Calculated formation energy and density for crystals of two elements

With SevenNet-l3i5 in SevenNet, the formation energy and density were calculated for 13 crystals of two elements. The results are listed in the table. The mean atomic mass is fixed by the formula. It is not obtained from the calculations.

```
crystal	structure	mean atomic mass (u)	formation energy (eV/atom)	density (g/cm³)
CdPt	P4/mmm	154	-0.332	14.49
AuPd	Imm2	152	-0.090	15.06
Ta6Fe7	R-3m	114	-0.250	13.43
Ag8Sn	I4/mmm	109	-0.005	9.68
TaGe2	P6_222	109	-0.230	10.99
Ta2Se5	Cmmm	108	-0.425	6.23
NiSb3	Im-3	106	-0.166	7.14
Ga2Cu	P4/mmm	68	-0.015	6.67
Co5Cu	C2/m	60	0.056	9.03
Ga2S3	R-3c	47	-0.472	4.16
MnSi2	fluorite	37	-0.269	4.41
NaS	P-62m	28	-0.853	1.99
TiO2	I4_1/amd	27	-3.049	3.77
```

Of all entries, the density of AuPd is highest (15.06 g/cm³). That of NaS is lowest (1.99 g/cm³). On the whole, the density is higher in crystals whose mean atomic mass is higher. The trend is not without exceptions. One exception is Ta2Se5 compared with Co5Cu: Ta2Se5 has the higher mean atomic mass of the two (108 u against 60 u), yet its density is lower (6.23 g/cm³ against 9.03 g/cm³). Heavier atoms are found in Ta2Se5 than in Co5Cu. Even so, Ta2Se5 is less dense. Density is the mean atomic mass divided by the volume per atom, and the volume per atom of Ta2Se5 is 28.79 Å³, against 10.98 Å³ for Co5Cu. The larger volume is the reason.